This table holds calculated minimum direct gaps for 8 crystals that contain silicon. The method was RPBE, and the program was SIESTA. Relaxation of the structures was done earlier, with r2SCAN. The mean atomic mass is not a calculated result but follows from the formula.

| crystal | minimum direct gap (eV) | mean atomic mass (u) |
|---|---|---|
| Si7SnC8 (P3m1) | 2.69 | 25.7 |
| SiC (P3m1) | 3.15 | 20.0 |
| Cu2HgSiTe4 (I-42m) | 0.25 | 108.3 |
| SiGe5N8 (Pm) | 2.73 | 35.9 |
| SiGeO4 (C2) | 4.62 | 27.5 |
| Si3N4 (P31c) | 4.79 | 20.0 |
| ZnCu2SiTe4 (I-42m) | 0.42 | 91.4 |
| CdCu2SiTe4 (I-42m) | 0.55 | 97.2 |

The largest minimum direct gap is that of Si3N4, at 4.79 eV, and the smallest is that of Cu2HgSiTe4, at 0.25 eV. Where the mean atomic mass is higher, the minimum direct gap is mostly smaller. SiGe5N8 and Si7SnC8 go against this tendency. The mean atomic mass of SiGe5N8 is 35.9 u and that of Si7SnC8 is 25.7 u, but the minimum direct gap of SiGe5N8, 2.73 eV, is larger than that of Si7SnC8, 2.69 eV. Averaged over the 3 crystals that contain tellurium, the minimum direct gap is 0.41 eV, against 3.60 eV for the rest.

Whether every crystal here can actually be made is not shown by calculations of this kind. Some exist only on paper.